Computed distance to the site's neighbours and change in volume per atom for point defects in crystals that contain ruthenium

The table below lists the distance to the site's neighbours and change in volume per atom of 9 point defects in crystals that contain ruthenium, calculated with SevenNet-0 in SevenNet.

| crystal | crystal structure | defect | mean distance to neighbours (Å) | change in volume (%) |
|---|---|---|---|---|
| TiRuO4 | Cmmm | 12.5% N | 2.003 | 3.62 |
| AlFeNiRu | F-43m | Ir-doped, cell of 32 atoms | 2.558 | 0.30 |
| ThRu2Ge2 | I4/mmm | As-doped, cell of 25 atoms | 2.537 | 0.12 |
| RuSi | P2_12_12_1 | Ga-doped, +1.5% biaxial strain in the (001) plane, cell of 32 atoms | 2.730 | 0.59 |
| RuWO4 | Cmmm | N-doped, −2% biaxial strain in the (010) plane, cell of 24 atoms | 1.866 | 0.25 |
| LaSc2RuO6 | R3 | Ge-doped, cell of 40 atoms | 1.972 | -0.51 |
| LaRuSi | P4/nmm | Sb-doped, cell of 24 atoms | 2.705 | 3.11 |
| TiRu | CsCl type | 12.5% Zn | 2.698 | -1.18 |
| Ru4SiGe3 | R3 | Co-doped, cell of 32 atoms | 2.748 | -1.20 |

The largest change in volume per atom belongs to TiRuO4 with 12.5% N (3.62 %), the smallest to Co-doped Ru4SiGe3 (-1.20 %). The distance to the site's neighbours and the change in volume per atom of these crystals show no evident connection. In terms of distance to the site's neighbours, Ga-doped RuSi (2.730 Å) and Sb-doped LaRuSi (2.705 Å) are almost indistinguishable. Their change in volume per atom, however, is 0.59 % and 3.11 % respectively.